## Distance to the site's neighbours, substitution energy and change in volume per atom of point defects in crystals that contain selenium from calculation

The table lists 9 point defects in crystals that contain selenium with their distance to the site's neighbours, substitution energy and change in volume per atom, calculated with rev-vdW-DF2 in VASP.

| crystal | crystal structure | defect | mean distance to neighbours (Å) | substitution energy (eV) | change in volume (%) |
|---|---|---|---|---|---|
| As4SeS | P3m1 | Br-doped, cell of 36 atoms | 2.917 | -0.97 | 1.58 |
| Pt3Se5S | P3m1 | In-doped, cell of 36 atoms | 2.675 | -0.27 | 1.30 |
| Sb2Te2Se | P-1 | Br-doped, cell of 30 atoms | 3.185 | -0.14 | 1.23 |
| NbWTe2Se2 | P-6m2 | Ta-doped, cell of 24 atoms | 2.793 | -0.65 | 1.08 |
| Pt3Se4S2 | P3m1 | Cl-doped, cell of 36 atoms | 2.612 | 0.38 | 0.99 |
| NiTeSe | P3m1 | Fe-doped, cell of 27 atoms | 2.455 | 0.32 | 0.15 |
| MgIn2Se4 | R-3m | Ag-doped, cell of 28 atoms | 2.745 | 2.99 | 0.13 |
| TaWSe4 | P-6m2 | P-doped, cell of 24 atoms | 2.442 | 1.29 | -0.55 |
| TaWMo2Se8 | P-6m2 | Cr-doped, cell of 36 atoms | 2.467 | 0.79 | -0.74 |

Comparing any two crystals, the one with the higher substitution energy usually has the smaller change in volume per atom. For Ag-doped MgIn2Se4 and Cr-doped TaWMo2Se8, the substitution energy is 2.99 eV and 0.79 eV, and the change in volume per atom is 0.13 % and -0.74 %. Here the crystal with the higher substitution energy has the larger change in volume per atom, against the tendency. Of all entries, Br-doped As4SeS has the largest change in volume per atom (1.58 %) and Cr-doped TaWMo2Se8 has the smallest (-0.74 %). Of the crystals listed, 3 contain sulfur. Their mean change in volume per atom is 1.29 %, compared with 0.22 % for the others.

Each defect energy is for a neutral defect, with the pure elements as the source and sink of atoms.